My calculations with PBEsol in FLEUR MaX-R8.1 gave the band gaps of the 8 crystals that contain zinc shown in the table. All structures were taken from an earlier relaxation with r2SCAN. The mean atomic mass follows from the formula of each crystal and was not obtained from the calculations.

```
crystal	band gap (eV)	mean atomic mass (u)
Zn2GaAgS4 (I-42m)	1.4	55
ZnAuH2 (P4/mmm)	0.0	66
ZnAgRe2 (P4/mmm)	0.0	136
ZnO (wurtzite)	0.7	41
Zn3Be2TeS4 (R3m)	1.3	47
ZnCdTe2 (R-3m)	0.0	108
Zn3TeS2 (P3m1)	0.2	65
SrTiZnNi2 (Amm2)	0.0	64
```

The mean band gap is 1.0 eV among the 3 crystals that contain sulfur and 0.1 eV among those that do not. In general I found that a larger band gap goes together with a lower mean atomic mass, but not in every case. For Zn2GaAgS4 and ZnO, the relation is reversed. The band gap of Zn2GaAgS4 is larger (1.4 eV against 0.7 eV), but its mean atomic mass is higher (55 u against 41 u).